Calculated defect formation energy and maximum shift of a host atom for hydrogen interstitials

The table lists the defect formation energy and maximum shift of a host atom of 7 hydrogen interstitials. I calculated all values with PBEsol in VASP.

| crystal | crystal structure | defect | defect formation energy (eV) | max. shift of a host atom (Å) |
|---|---|---|---|---|
| Nb2AlCu | Pmmm | H interstitial, cell of 33 atoms | -0.54 | 0.07 |
| CoNi3 | Cu3Au type | H interstitial, cell of 33 atoms | -0.03 | 0.04 |
| In2Ni | antifluorite | H interstitial, cell of 25 atoms | 0.31 | 0.09 |
| LiMnO2 | Fddd | H interstitial, cell of 33 atoms | 1.13 | 0.39 |
| Ga4InSb5 | R3m | H interstitial, cell of 31 atoms | 1.19 | 0.56 |
| ZrHf4N5 | C2/m | H interstitial, cell of 31 atoms | 1.26 | 0.11 |
| Al2GaInSb4 | Pmm2 | H interstitial, cell of 33 atoms | 1.33 | 0.62 |

At the top of the maximum shift of a host atom range is the H interstitial in Al2GaInSb4 with 0.62 Å, and at the bottom is the H interstitial in CoNi3 with 0.04 Å. Crystals with a larger maximum shift of a host atom mostly have a higher defect formation energy as well. The tendency does not hold for the H interstitial in Nb2AlCu and the H interstitial in CoNi3. With 0.07 Å against 0.04 Å, the H interstitial in Nb2AlCu has the larger maximum shift of a host atom, but its defect formation energy, -0.54 eV, is lower than that of the H interstitial in CoNi3, -0.03 eV. For the neutral defects listed, the energies are given for atoms exchanged with the pure elements.